The table lists surface energy and mean nearest-neighbour distance for 16 films that contain germanium, all computed with SevenNet-0 in SevenNet.

```json
[
  {"crystal": "WGe2(001)", "crystal structure": "I4/mmm", "film": "8.2 Å", "surface energy (J/m²)": 0.24, "mean nearest-neighbour distance (Å)": 2.6338},
  {"crystal": "CaGe2(10-10)", "crystal structure": "P6_3mc", "film": "13.8 Å", "surface energy (J/m²)": 0.65, "mean nearest-neighbour distance (Å)": 2.6925},
  {"crystal": "CaBe2Ge2(100)", "crystal structure": "P4/nmm", "film": "8.1 Å", "surface energy (J/m²)": 0.67, "mean nearest-neighbour distance (Å)": 2.4775},
  {"crystal": "NiPtGe2(010)", "crystal structure": "P2_1/m", "film": "3.6 Å", "surface energy (J/m²)": 0.87, "mean nearest-neighbour distance (Å)": 2.3928},
  {"crystal": "TiGe2(100)", "crystal structure": "Fddd", "film": "8.7 Å", "surface energy (J/m²)": 0.96, "mean nearest-neighbour distance (Å)": 2.6063},
  {"crystal": "ScAuGe(11-20)", "crystal structure": "P6_3mc", "film": "4.4 Å", "surface energy (J/m²)": 1.00, "mean nearest-neighbour distance (Å)": 2.7345},
  {"crystal": "TiVGe4(110)", "crystal structure": "F222", "film": "8.6 Å", "surface energy (J/m²)": 1.00, "mean nearest-neighbour distance (Å)": 2.5531},
  {"crystal": "Ge2N2O(010)", "crystal structure": "Cc", "film": "5.4 Å", "surface energy (J/m²)": 1.01, "mean nearest-neighbour distance (Å)": 1.8409},
  {"crystal": "TiCoSiGe(100)", "crystal structure": "Pmn2_1", "film": "3.8 Å", "surface energy (J/m²)": 1.02, "mean nearest-neighbour distance (Å)": 2.3725},
  {"crystal": "PtIrGe2(100)", "crystal structure": "Pmn2_1", "film": "5.5 Å", "surface energy (J/m²)": 1.02, "mean nearest-neighbour distance (Å)": 2.4385},
  {"crystal": "MgGeN2(11-20)", "crystal structure": "P3m1", "film": "8.0 Å", "surface energy (J/m²)": 1.05, "mean nearest-neighbour distance (Å)": 1.8701},
  {"crystal": "TaGe2(0001)", "crystal structure": "P6_222", "film": "4.5 Å", "surface energy (J/m²)": 1.09, "mean nearest-neighbour distance (Å)": 2.6832},
  {"crystal": "ZrGeO4(101)", "crystal structure": "I4_1/a", "film": "13.3 Å", "surface energy (J/m²)": 1.30, "mean nearest-neighbour distance (Å)": 1.8427},
  {"crystal": "NiPd2IrGe2(010)", "crystal structure": "P2_1/m", "film": "5.7 Å", "surface energy (J/m²)": 1.32, "mean nearest-neighbour distance (Å)": 2.4100},
  {"crystal": "Hf2Ge(101)", "crystal structure": "I4/mcm", "film": "4.1 Å", "surface energy (J/m²)": 1.79, "mean nearest-neighbour distance (Å)": 2.7940},
  {"crystal": "ZrGe(100)", "crystal structure": "Pnma", "film": "10.6 Å", "surface energy (J/m²)": 1.79, "mean nearest-neighbour distance (Å)": 2.7165}
]
```

I see no consistent link between the mean nearest-neighbour distance and the surface energy in these data. ScAuGe(11-20) and ZrGe(100) have nearly the same mean nearest-neighbour distance (2.7345 Å, 2.7165 Å) but clearly different surface energy: 1.00 J/m² vs 1.79 J/m².